The table lists density and maximum atomic spin moment for 9 crystals that contain nickel. All values were calculated with PBEsol in the unnamed code.

<table>
<tr><th>crystal</th><th>structure</th><th>density (g/cm³)</th><th>max. spin moment of an atom (μB)</th></tr>
<tr><td>AlNi3</td><td>P6_3/mmc</td><td>7.723</td><td>0.18</td></tr>
<tr><td>Na2LiNi3O6</td><td>P-1</td><td>4.819</td><td>0.74</td></tr>
<tr><td>NiO</td><td>R-3m</td><td>7.096</td><td>1.29</td></tr>
<tr><td>Co2Ni3Cu2</td><td>Cm</td><td>9.385</td><td>1.66</td></tr>
<tr><td>Mn2FeNi3</td><td>P4mm</td><td>9.027</td><td>2.04</td></tr>
<tr><td>Fe2CoNi2</td><td>R3m</td><td>8.934</td><td>2.43</td></tr>
<tr><td>FeCo2Ni3</td><td>P4mm</td><td>9.203</td><td>2.46</td></tr>
<tr><td>FeNi3</td><td>I4/mmm</td><td>9.089</td><td>2.75</td></tr>
<tr><td>MnFeNi5Pd</td><td>Immm</td><td>9.335</td><td>3.20</td></tr>
</table>

On the whole, the maximum atomic spin moment follows the density upward. The tendency does not hold for Co2Ni3Cu2 and FeNi3. Co2Ni3Cu2 has a higher density (9.385 g/cm³ vs. 9.089 g/cm³). Its maximum atomic spin moment is nonetheless smaller (1.66 μB vs. 2.75 μB).